Here we look at 7 point defects in crystals that contain hydrogen. For each one, the maximum shift of a host atom and defect formation energy were calculated with MACE-MPA-0, using MACE.

```
crystal    crystal structure                                                                      defect  max. shift of a host atom (Å)  defect formation energy (eV)
CsRbH2                P4/mmm                                           Cs interstitial, cell of 33 atoms                          1.085                         2.938
CsH                CsCl type                                           Cs interstitial, cell of 33 atoms                          1.038                         2.663
SrMg2FeH8              P-3m1                                         Fe-on-Mg antisite, cell of 36 atoms                          0.217                         2.496
GeH                        –                                          H vacancy, sheet, cell of 35 atoms                          0.667                         0.631
BaSrH4                P4/mmm                                         Sr-on-Ba antisite, cell of 24 atoms                          0.086                        -0.173
VAlHN2                 P-6m2  V-on-Al antisite, +2% biaxial strain in the (0001) plane, cell of 35 atoms                          0.173                        -0.252
ScTiH4                  R-3m                                         Sc-on-Ti antisite, cell of 24 atoms                          0.080                        -0.529
```

The largest maximum shift of a host atom in this table is that of the Cs interstitial in CsRbH2, 1.085 Å, while the smallest is that of the Sc-on-Ti antisite in ScTiH4, 0.080 Å. The maximum shift of a host atom and the defect formation energy tend to rise together in this table, although not without exception. Compared with the Fe-on-Mg antisite in SrMg2FeH8, the H vacancy in GeH has the larger maximum shift of a host atom (0.667 Å against 0.217 Å), yet its defect formation energy of 0.631 eV is lower than the 2.496 eV of the Fe-on-Mg antisite in SrMg2FeH8.

We treat the defects as neutral, and the energies assume that atoms are exchanged with the pure elements.